Computed distance to the site's neighbours and change in volume per atom for point defects in crystals that contain gallium

The table collects r2SCAN results from VASP for the distance to the site's neighbours and change in volume per atom of 12 point defects in crystals that contain gallium.

```
crystal,crystal structure,defect,mean distance to neighbours (Å),change in volume (%)
Ga2SbAs,R3m,"P-doped, cell of 32 atoms",2.41,-2.287
Al4GaSb5,Imm2,"Si-doped, cell of 30 atoms",2.45,-1.755
AlGa3P2N2,P3m1,"C-doped, cell of 32 atoms",2.02,-0.484
Al2GaIn2Sb5,Imm2,"Cd-doped, cell of 30 atoms",2.79,-0.365
GaIn3P4,R3m,"Cd-doped, cell of 32 atoms",2.53,-0.247
Ga4As3N,Cm,16.7% Ge,2.46,-0.088
Li2GaIr,F-43m,"Zn-doped, cell of 32 atoms",2.57,0.200
ScZnGaO4,R3m,"N-doped, cell of 28 atoms",2.14,0.613
GaAlN2,P3m1,11.1% Si,1.79,0.664
AlGa5N6,P31m,5.56% C,1.96,0.762
GaIn2Sb2As,P3m1,"Te-doped, cell of 24 atoms",2.87,1.211
GaB5As3P3,P3m1,"Ge-doped, cell of 36 atoms",2.33,3.350
```

Of all crystals listed, Ge-doped GaB5As3P3 shows the largest change in volume per atom, at 3.350 %, while P-doped Ga2SbAs shows the smallest, at -2.287 %. Across the table, the change in volume per atom does not follow the distance to the site's neighbours in any clear way. Averaged over the 4 crystals that contain antimony, the change in volume per atom is -0.799 %, compared with 0.596 % for the rest.